## Calculated elastic constant C13, minimum direct gap and longitudinal speed of sound of crystals that contain phosphorus

The table lists the elastic constant C13, minimum direct gap and longitudinal speed of sound of 15 crystals that contain phosphorus, calculated with r2SCAN in VASP 6.6.1.

```
crystal	structure	C13 (GPa)	minimum direct gap (eV)	longitudinal speed of sound (km/s)
AlP	wurtzite	43.96	2.929	8.2
Al2GaP3	P3m1	44.45	2.538	7.4
CuPN2	I-42d	181.56	2.420	8.3
Al2GaInP4	P-4m2	61.74	2.001	6.5
CdSiP2	I-42d	67.21	1.615	6.0
GaBP2	R3m	49.88	1.534	7.8
Ga3As2P	I-4m2	51.89	1.357	5.4
CaCd2P2	P-3m1	32.83	1.333	4.8
Al3P2N	I-4m2	87.39	1.254	8.7
InCdPS	R3m	40.66	1.146	4.6
GaIn2AsP2	I-4m2	52.55	0.841	4.9
AlInSbP	R3m	31.61	0.512	4.9
In3As2P	I-4m2	47.75	0.372	4.4
In4GeP2Te	I-42m	41.71	0.299	4.2
In3CuP2Te2	P-4m2	45.86	0.277	4.2
```

Taking the 7 crystals that contain indium as a group, their mean longitudinal speed of sound is 4.8 km/s, against 7.1 km/s for all others. As a tendency, the minimum direct gap is larger in those crystals whose longitudinal speed of sound is higher. Al3P2N and Al2GaInP4 depart from this pattern. The longitudinal speed of sound is higher for Al3P2N (8.7 km/s) than for Al2GaInP4 (6.5 km/s), yet the minimum direct gap of Al3P2N, at 1.254 eV, is smaller than the 2.001 eV found for Al2GaInP4.